Minimum direct gaps computed for crystals of space group R3 that contain oxygen

Calculated quantities: minimum direct gaps. Set: 11 crystals of space group R3 that contain oxygen. Method: RPBE. Program: SIESTA. Prior to these calculations, all structures were relaxed with PBE. The mean atomic mass is not a calculated result. It follows directly from the chemical formula.

```
crystal	mean atomic mass (u)	minimum direct gap (eV)
Li7TaO6	23.3	4.640
Al3GaO6	24.7	4.670
Li7BiO6	25.3	1.960
Sc3GaO6	30.1	4.342
NaLiNb2O6	31.2	3.200
Mg2GeSnO6	33.6	3.155
LuAl2GaO6	39.5	3.857
LaYCr2O6	42.8	1.585
AlIn3O6	46.7	1.725
ScIn3O6	48.5	2.188
GaIn3O6	51.0	1.328
```

The largest minimum direct gap in the table belongs to Al3GaO6 (4.670 eV), the smallest to GaIn3O6 (1.328 eV). Minimum direct gap and mean atomic mass tend to move in opposite directions in this table. The tendency does not hold for LuAl2GaO6 compared with Li7BiO6. Although the minimum direct gap of LuAl2GaO6 is larger (3.857 eV against 1.960 eV), its mean atomic mass, 39.5 u, is higher than the 25.3 u of Li7BiO6. Splitting the table into the 3 crystals that contain indium and the remainder gives mean minimum direct gaps of 1.747 eV and 3.426 eV, respectively.